This page collects density, formation energy and lattice parameter b for 11 crystals of space group Pm that contain germanium. All values come from PET-OMat-S calculations in UPET 0.3.1.

```
crystal      density (g/cm³)  formation energy (eV/atom)   b (Å)
Pd3Pt2IrGe3           13.226                     -0.3870  3.7043
Pd3Pt3SiGe2           12.884                     -0.5398  3.7024
PdPt5Si5Ge            11.821                     -0.5397  3.4860
PtRuSiGe              10.884                     -0.5049  3.2413
TiNiMo2Ge8             7.497                     -0.1349  3.4787
HfGe2N4                6.365                     -0.5134  3.2223
Ni8Si7Ge               6.231                     -0.4489  3.2607
FeGe3Te2SeS            5.234                     -0.0328  3.9892
ZnAl2GeN4              4.593                     -0.8070  3.1447
Ca2ZnGe3H2             4.256                     -0.3588  4.1662
Si5GeSn2               3.857                      0.0943  4.0951
```

Most crystals that have a higher formation energy also show a larger lattice parameter b. Compare PtRuSiGe with Pd3Pt3SiGe2: PtRuSiGe has the higher formation energy, -0.5049 eV/atom against -0.5398 eV/atom, while its lattice parameter b of 3.2413 Å is smaller than the 3.7024 Å of Pd3Pt3SiGe2. For lattice parameter b, the values run between 3.1447 Å for ZnAl2GeN4 and 4.1662 Å for Ca2ZnGe3H2. Keep in mind that the calculations do not tell us which of these crystals can be made. Some of them exist only on paper.